In CP2K, we ran LDA calculations on 11 crystals of space group I-4m2. The table holds the resulting Young's modulus and minimum optical phonon frequency.

```
crystal    Young's modulus (GPa)  min. optical phonon at Γ (cm⁻¹)
Si2SnC3                      370                           199.04
AlB2AsP2                     227                           149.44
Si4GeSn                      136                            82.04
Al2InP2N                     123                            81.91
Al5As2P3                     118                            79.04
Al2GaAs2P                    115                            80.53
Ge4Sn                        109                            49.74
AlIn2AsP2                     91                            55.30
In3As2P                       77                            49.44
Al2InSb3                      73                            47.19
Ga2InBi2P                     59                            25.13
```

On the whole, the minimum optical phonon frequency rises with the Young's modulus: where the Young's modulus is higher, the minimum optical phonon frequency is mostly higher too. One exception is Al5As2P3, whose Young's modulus of 118 GPa is higher than the 115 GPa of Al2GaAs2P, whilst its minimum optical phonon frequency, 79.04 cm⁻¹, is lower than 80.53 cm⁻¹. If you split the table into the 3 crystals that contain tin and the rest, the mean Young's modulus is 205 GPa for the first group and 110 GPa for the second.